# Crystals of four elements, computed density, formation energy and volume per atom

This table holds density, formation energy and volume per atom for 14 crystals of four elements, all calculated in UPET at the PET-OMat-S level.

```
crystal               density (g/cm³)  formation energy (eV/atom)  volume per atom (Å³)
Cs2Sn2Br3Cl3 (P-4m2)             3.66                     -1.4890                  38.6
Na3VP2Cl2 (Fmm2)                 1.83                     -0.7883                  28.7
Sn2Pb3Se4S (Cm)                  6.99                     -0.5075                  28.7
Al2InSbAs2 (P3m1)                4.41                     -0.2752                  27.6
ZrTiSn2S8 (C2/m)                 3.75                     -0.8365                  23.4
Sc3B5AsP7 (Pm)                   3.18                     -0.3509                  15.7
Ni2PtRuGe4 (Pm)                  9.73                     -0.3142                  15.0
Si3GeSn2C4 (P3m1)                4.99                      0.4630                  14.7
Co2NiRuSi8 (Cmmm)                5.11                     -0.3851                  13.6
Fe2Ni2PdPt3 (Pmmm)              14.56                     -0.1812                  13.1
MnCoNiPd (Pmm2)                  9.09                     -0.0196                  12.7
V3Mn3Ga2N2 (P-4m2)               6.93                     -0.4896                  11.6
TaNb2CN2 (Imm2)                 10.06                     -0.8650                  11.2
MnFe4SiB2 (I4/mcm)               6.99                     -0.3792                   9.7
```

Volume per atom ranges from 9.7 Å³ for MnFe4SiB2 to 38.6 Å³ for Cs2Sn2Br3Cl3. In most pairs of crystals, the one with the larger volume per atom has the lower density. An exception: Ni2PtRuGe4 has a larger volume per atom than V3Mn3Ga2N2 (15.0 Å³, 11.6 Å³), while its density of 9.73 g/cm³ is higher than the 6.93 g/cm³ of V3Mn3Ga2N2. Density is mean atomic mass divided by volume per atom. For Ni2PtRuGe4 the volume per atom is larger than for V3Mn3Ga2N2, but the mean atomic mass is higher too, 88.0 u against 48.5 u. The heavier atoms make Ni2PtRuGe4 the denser of the two. The 4 crystals that contain tin have a mean volume per atom of 26.4 Å³. The others average 15.9 Å³.